# Distance to the site's neighbours and maximum gap near the Fermi level for a set of gallium-doped crystals

For 13 gallium-doped crystals, the distance to the site's neighbours and maximum gap near the Fermi level given here were calculated with PBEsol, using the unnamed code.

```
crystal   crystal structure                      defect  mean distance to neighbours (Å)  max. gap near the Fermi level (eV)
CaZnO2                P-4m2  Ga-doped, cell of 32 atoms                             1.91                                 1.6
ZnCd2Te3               Imm2  Ga-doped, cell of 30 atoms                             2.77                                 0.6
YScIn2N4               R-3m  Ga-doped, cell of 32 atoms                             2.23                                 0.5
Mg2SnSe3               Immm  Ga-doped, cell of 30 atoms                             2.82                                 0.4
ZnGeP2                I-42d  Ga-doped, cell of 40 atoms                             2.36                                 1.1
Sr4SnO6                R-3c  Ga-doped, cell of 44 atoms                             2.06                                 3.1
Na7Al3O8                P-1  Ga-doped, cell of 36 atoms                             1.86                                 2.8
Mg3ZnO4               Pm-3m  Ga-doped, cell of 32 atoms                             2.10                                 1.8
ZnHgS2               P6_3mc  Ga-doped, cell of 32 atoms                             2.32                                 0.2
CaGe2O5                Pbam  Ga-doped, cell of 32 atoms                             1.92                                 2.9
TiZnO3                  R-3  Ga-doped, cell of 40 atoms                             2.03                                 3.0
Y2C3N6                 C2/m  Ga-doped, cell of 33 atoms                             1.73                                 2.5
ZnMoO4                 P2/c  Ga-doped, cell of 24 atoms                             2.01                                 2.2
```

Crystals with a larger maximum gap near the Fermi level mostly have a smaller distance to the site's neighbours. Ga-doped Sr4SnO6 goes against this trend. Its maximum gap near the Fermi level is larger than that of Ga-doped CaZnO2, 3.1 eV against 1.6 eV. Yet its distance to the site's neighbours is larger, 2.06 Å against 1.91 Å. Of all entries, Ga-doped ZnHgS2 has the smallest maximum gap near the Fermi level at 0.2 eV, and Ga-doped Sr4SnO6 the largest at 3.1 eV.